For 11 crystals of three elements, the table lists density, minimum direct gap and volume per atom. These are calculated values, obtained with PBEsol+D3 in GPAW. Just to be clear, the mean atomic masses are not computed results but are simply derived from the formulae.

```json
[
  {"crystal": "Al2AsP", "structure": "P3m1", "mean atomic mass (u)": 39.96, "density (g/cm³)": 3.1, "minimum direct gap (eV)": 1.828, "volume per atom (Å³)": 21.415},
  {"crystal": "Na3PS4", "structure": "I-43m", "mean atomic mass (u)": 28.52, "density (g/cm³)": 2.4, "minimum direct gap (eV)": 2.045, "volume per atom (Å³)": 20.154},
  {"crystal": "MgCdTe2", "structure": "I-42d", "mean atomic mass (u)": 97.98, "density (g/cm³)": 5.0, "minimum direct gap (eV)": 1.640, "volume per atom (Å³)": 32.560},
  {"crystal": "MgCdS2", "structure": "P-4m2", "mean atomic mass (u)": 50.21, "density (g/cm³)": 3.6, "minimum direct gap (eV)": 2.098, "volume per atom (Å³)": 22.979},
  {"crystal": "AlB3N4", "structure": "Amm2", "mean atomic mass (u)": 14.43, "density (g/cm³)": 3.4, "minimum direct gap (eV)": 3.242, "volume per atom (Å³)": 6.974},
  {"crystal": "CaSO4", "structure": "F-43m", "mean atomic mass (u)": 22.69, "density (g/cm³)": 1.5, "minimum direct gap (eV)": 5.195, "volume per atom (Å³)": 25.215},
  {"crystal": "ZnCdTe2", "structure": "P3m1", "mean atomic mass (u)": 108.25, "density (g/cm³)": 6.0, "minimum direct gap (eV)": 0.842, "volume per atom (Å³)": 29.863},
  {"crystal": "AlB3P4", "structure": "Amm2", "mean atomic mass (u)": 22.91, "density (g/cm³)": 2.8, "minimum direct gap (eV)": 0.327, "volume per atom (Å³)": 13.598},
  {"crystal": "CaHF", "structure": "P4/nmm", "mean atomic mass (u)": 20.03, "density (g/cm³)": 2.6, "minimum direct gap (eV)": 2.464, "volume per atom (Å³)": 12.924},
  {"crystal": "Ga2TeSe", "structure": "P-3m1", "mean atomic mass (u)": 86.50, "density (g/cm³)": 5.5, "minimum direct gap (eV)": 0.357, "volume per atom (Å³)": 26.350},
  {"crystal": "ZnCdSe2", "structure": "P-4m2", "mean atomic mass (u)": 83.93, "density (g/cm³)": 5.7, "minimum direct gap (eV)": 0.822, "volume per atom (Å³)": 24.283}
]
```

- MgCdTe2 has the largest volume per atom in the table, at 32.560 Å³, and AlB3N4 the smallest, at 6.974 Å³.
- If you compare two crystals, the one with the larger volume per atom usually has the higher mean atomic mass as well.
- Take CaSO4 and Al2AsP, which do not fit: the volume per atom of CaSO4 is larger (25.215 Å³, against 21.415 Å³ for Al2AsP), whilst its mean atomic mass is lower (22.69 u, against 39.96 u).
- Averaged over the 3 crystals that contain tellurium, the volume per atom is 29.591 Å³. For the others it is 18.443 Å³.